Calculations with r2SCAN in the unnamed code were carried out for 8 crystals of two elements, and the resulting band gaps are collected in the table. Geometries were taken from a previous relaxation with r2SCAN+D3(BJ). Unlike the other columns, the mean atomic mass is taken from the formula rather than from the calculations.

```json
[
  {"crystal": "NbF5 (I4/m)", "mean atomic mass (u)": 31.32, "band gap (eV)": 5.0},
  {"crystal": "NbCl5 (I4/m)", "mean atomic mass (u)": 45.03, "band gap (eV)": 2.0},
  {"crystal": "NbBr5 (I4/m)", "mean atomic mass (u)": 82.07, "band gap (eV)": 1.3},
  {"crystal": "WS2 (R3m)", "mean atomic mass (u)": 82.65, "band gap (eV)": 1.1},
  {"crystal": "PdSe2 (Fd-3m)", "mean atomic mass (u)": 88.12, "band gap (eV)": 0.2},
  {"crystal": "CuTe (Pmmn)", "mean atomic mass (u)": 95.57, "band gap (eV)": 0.0},
  {"crystal": "Sb2Te (P-3m1)", "mean atomic mass (u)": 123.71, "band gap (eV)": 0.0},
  {"crystal": "ReTe2 (Pnma)", "mean atomic mass (u)": 147.14, "band gap (eV)": 0.0}
]
```

Where a crystal has a higher mean atomic mass than another, its band gap is in most cases smaller. Averaged over the 3 crystals that contain niobium, the band gap comes to 2.8 eV, while the other crystals give a mean of 0.3 eV.